Crystals that contain carbon: formation energy, effective electron mass and effective hole mass

For 12 crystals that contain carbon I calculated the formation energy, effective electron mass and effective hole mass with PBEsol, using ABINIT, and collected the results in the table below.

```
crystal       structure  formation energy (eV/atom)  electron mass (mₑ)  hole mass (mₑ)
SnC         zinc blende                       0.761               0.078            0.17
SnC              P6_3mc                       0.758               0.084            0.22
Ga2CS               R3m                      -0.059               0.312            0.27
Si3PbC4            Amm2                       0.334               0.301            0.37
SiSnC2             P3m1                       0.407               0.380            0.51
Si3PbC4           P-43m                       0.309               0.547            0.61
Si8GeSnC10           Pm                      -0.041               0.328            0.61
SiC            wurtzite                      -0.272               0.351            0.72
TiSiC2             Ima2                      -0.050               0.825            1.57
SrCaC2O6            R-3                      -2.338               1.623            2.55
Si2CO6               C2                      -2.208               0.538            2.72
SiGeSnCO8          Imm2                      -1.566               0.380            2.83
```

On the whole, formation energy and effective hole mass move in opposite directions here. Where the formation energy is higher, the effective hole mass is usually smaller. Compare Si3PbC4 (P-43m) with Ga2CS. Although Si3PbC4 (P-43m) has the higher formation energy, 0.309 eV/atom against -0.059 eV/atom, its effective hole mass of 0.61 mₑ is larger than that of Ga2CS, 0.27 mₑ. Splitting the table helps here: 3 crystals contain oxygen, with a mean formation energy of -2.037 eV/atom, while the others average 0.239 eV/atom. The highest formation energy in the table belongs to SnC (zinc blende) (0.761 eV/atom). The lowest belongs to SrCaC2O6 (-2.338 eV/atom).